# Calculated mean nearest-neighbour distance, surface energy and work function for films that contain carbon

For 20 films that contain carbon, the mean nearest-neighbour distance, surface energy and work function were calculated with PBEsol using the unnamed code, and the results are collected below.

| crystal | crystal structure | film | mean nearest-neighbour distance (Å) | surface energy (J/m²) | work function (eV) |
|---|---|---|---|---|---|
| ZrTa2C3(10-10) | P-3m1 | 5.5 Å | 2.04 | 4.0 | 4.557 |
| TaWC(11-20) | P3m1 | 9.2 Å | 2.10 | 3.9 | 4.071 |
| HfTaNbC3(100) | Imm2 | 9.5 Å | 2.16 | 3.7 | 3.870 |
| NbWCN(11-20) | P3m1 | 4.4 Å | 2.07 | 3.6 | 4.189 |
| Ta3CN2(010) | Cm | 8.9 Å | 2.13 | 3.2 | 4.496 |
| Zr3NbC2N2(11-20) | R-3m | 6.4 Å | 2.14 | 3.2 | 3.377 |
| Nb2V2CN3(100) | Imm2 | 7.2 Å | 2.02 | 3.1 | 4.109 |
| Ta2AlC(11-20) | P6_3/mmc | 6.1 Å | 2.25 | 3.1 | 3.846 |
| TiV3Al2C2(11-20) | P3m1 | 7.3 Å | 2.14 | 3.0 | 3.691 |
| TaC(11-20) | WC type | 7.6 Å | 2.14 | 2.8 | 4.044 |
| Zr2CN(10-10) | R-3m | 3.8 Å | 2.13 | 2.8 | 2.592 |
| Ta2Mo2CN(100) | I-4m2 | 4.3 Å | 2.10 | 2.3 | 4.139 |
| TaSiC2(11-20) | P3m1 | 4.8 Å | 1.90 | 2.3 | 4.362 |
| MoGeC2(11-20) | P3m1 | 6.4 Å | 1.93 | 2.0 | 4.687 |
| Si4GeC(110) | P-1 | 9.2 Å | 2.00 | 1.9 | 4.581 |
| TiTaNb2C4(110) | P4mm | 11.1 Å | 2.13 | 1.8 | 3.746 |
| SiC4(10-11) | R-3m | 7.1 Å | 1.54 | 1.8 | 5.540 |
| TiVC2(110) | P4/mmm | 12.6 Å | 2.05 | 1.6 | 4.187 |
| VGaC2(11-20) | P3m1 | 5.1 Å | 1.86 | 1.5 | 4.383 |
| ScGa3C3(11-20) | P-6m2 | 3.4 Å | 1.98 | 0.6 | 3.915 |

The largest mean nearest-neighbour distance belongs to Ta2AlC(11-20), and the smallest to SiC4(10-11). As a rule, the work function goes down as the mean nearest-neighbour distance goes up, though not in every case. It does not hold for Ta3CN2(010) and ScGa3C3(11-20). Here the crystal with the larger mean nearest-neighbour distance, Ta3CN2(010) (2.13 Å against 1.98 Å), is also the one whose work function is larger (4.496 eV against 3.915 eV). HfTaNbC3(100) and Zr2CN(10-10) are a further exception. HfTaNbC3(100) has the larger mean nearest-neighbour distance (2.16 Å against 2.13 Å), yet its work function is larger (3.870 eV against 2.592 eV).